### Crystals that contain indium compared by density of states near the Fermi level and volume per atom

The table below lists the density of states near the Fermi level and volume per atom of 15 crystals that contain indium, all calculated with optB88-vdW in SIESTA 5.4.2.

```
crystal,structure,DOS within 0.2 eV of the Fermi level (states/eV per atom),volume per atom (Å³)
InNi2,P6_3/mmc,0.725,14.2
In2O,Pn-3m,0.642,23.9
La2In3Pt3,Amm2,0.484,23.6
In3Ge2,R-3m,0.474,25.4
InAg,CsCl type,0.403,21.9
In2SbN,P3m1,0.349,25.6
In2Te3,R-3m,0.301,32.5
In3Sb2N,P3m1,0.290,29.5
InAg2,P6_3/mmc,0.271,19.8
In2Pd,I4/mmm,0.247,20.9
AlInAsN,Pmm2,0.242,19.2
In4SbN3,P3m1,0.207,20.9
InPt5P,P4/mmm,0.199,16.4
In2CO,P3m1,0.198,17.4
In2Se3,R-3m,0.098,26.7
```

Sorting the crystals by volume per atom does not bring any order into the density of states near the Fermi level.